# Calculated defect formation energy and maximum atomic spin moment for point defects in crystals that contain oxygen

The table lists defect formation energy and maximum atomic spin moment for 14 point defects in crystals that contain oxygen. All values were calculated with r2SCAN in GPAW 26.7.0.

```
crystal   crystal structure                                       defect  defect formation energy (eV)  max. spin moment of an atom (μB)
CrO2               P4_2/mnm             H interstitial, cell of 25 atoms                          -1.1                               2.3
WMoO6                  P4mm             F interstitial, cell of 33 atoms                           0.3                               0.6
NaNO2                  Imm2                  N vacancy, cell of 31 atoms                           1.4                               0.3
BaTiO3                 Amm2          Ti-on-Ba antisite, cell of 30 atoms                           3.2                               1.1
Rb3TaO8               I-42m  Rb vacancy (12-fold site), cell of 23 atoms                           4.5                               0.1
K2PO3F                 Pnma    K vacancy (8-fold site), cell of 27 atoms                           5.2                               0.1
Zn2Ni3O8             P6_3mc   Zn vacancy (6-fold site), cell of 25 atoms                           6.2                               0.3
MgAlInO4               Imma                 In vacancy, cell of 27 atoms                           8.7                               0.3
InBO3                  R-3c                 In vacancy, cell of 39 atoms                          10.5                               0.2
Y2ScAlO6                R-3                  Y vacancy, cell of 39 atoms                          13.0                               0.4
SnSiO4              P-42_1m                 Si vacancy, cell of 23 atoms                          14.4                               0.5
TaAgO3                 R-3c                 Ta vacancy, cell of 39 atoms                          14.7                               0.4
Zr3GeO8               I-42m   Zr vacancy (4-fold site), cell of 23 atoms                          17.2                               0.5
ZrHfO4               Pmn2_1                 Zr vacancy, cell of 23 atoms                          17.9                               0.5
```

Here the maximum atomic spin moment varies without a clear connection to the defect formation energy. The defect formation energy ranges from -1.1 eV for the H interstitial in CrO2 to 17.9 eV for the Zr vacancy in ZrHfO4. The defects are neutral. Their energies refer to atoms exchanged with the pure elements.